**Results for crystals that contain silicon: volume per atom and density**

This entry gives the calculated volume per atom and density for 10 crystals that contain silicon, obtained with PBE in the unnamed code. The calculations do not produce the mean atomic mass. The formula alone determines it.

| crystal | structure | volume per atom (Å³) | density (g/cm³) | mean atomic mass (u) |
|---|---|---|---|---|
| CaTa3AlSi3O16 | P1 | 10.7 | 6.1 | 39.59 |
| SiSb2 | fluorite | 26.2 | 5.7 | 90.54 |
| Hf2Si3 | Cmmm | 28.7 | 5.1 | 88.25 |
| ZrSi | rock salt | 19.6 | 5.0 | 59.65 |
| Zr3TiSi8 | Amm2 | 16.2 | 4.7 | 45.52 |
| Si2As | P4/mmm | 19.5 | 3.7 | 43.70 |
| Si5S | P-62m | 15.0 | 3.2 | 28.75 |
| KSc3Si4 | Im-3m | 19.8 | 3.0 | 35.79 |
| SiO | P6_3/mmc | 17.3 | 2.1 | 22.04 |
| AlSi2B4 | P6/mmm | 16.1 | 1.9 | 18.06 |

The density ranges from 1.9 g/cm³ for AlSi2B4 to 6.1 g/cm³ for CaTa3AlSi3O16. A higher density generally goes along with a higher mean atomic mass in this table, although the trend is not strict.

CaTa3AlSi3O16 runs against this trend. Its density is higher than that of ZrSi (6.1 g/cm³ against 5.0 g/cm³), yet its mean atomic mass is lower (39.59 u against 59.65 u). The volume per atom explains why ZrSi is less dense than CaTa3AlSi3O16 despite its heavier atoms. It is 19.6 Å³ for ZrSi and 10.7 Å³ for CaTa3AlSi3O16.